Using MACE with MACE-MPA-0+D3(BJ), we calculated the mean nearest-neighbour distance and layer spacing of 11 sheets that contain platinum, and the results are collected in the table.

| crystal | form | mean nearest-neighbour distance (Å) | layer spacing (Å) |
|---|---|---|---|
| HfPt2Se6 | 2 layers | 2.5380 | 6.018 |
| PtSiTeSe2S | 2 layers | 2.4290 | 5.804 |
| PdPtCl4 | 2 layers | 2.3183 | 4.933 |
| HfPtS4 | 2 layers | 2.4431 | 5.611 |
| PtS2 | 3 layers | 2.3956 | 4.926 |
| ZrPtSe2S2 | 2 layers | 2.4849 | 5.799 |
| HfPtSe2S2 | 2 layers | 2.4776 | 6.022 |
| PtSnSe2S2 | 2 layers | 2.4768 | 5.659 |
| PtO2 | turned 180°, O over a deeper O | 2.0533 | 4.435 |
| PtSnS4 | 2 layers | 2.4354 | 5.342 |
| HfPtSe3S | 2 layers | 2.5027 | 5.848 |

Sorting by mean nearest-neighbour distance shows a tendency: the larger the mean nearest-neighbour distance, the larger the layer spacing, with some departures. Consider HfPtS4 and PtSiTeSe2S. Although the mean nearest-neighbour distance of HfPtS4 is larger (2.4431 Å against 2.4290 Å), its layer spacing is smaller: 5.611 Å against 5.804 Å. HfPt2Se6 has the largest mean nearest-neighbour distance in the table, at 2.5380 Å, and PtO2 the smallest, at 2.0533 Å.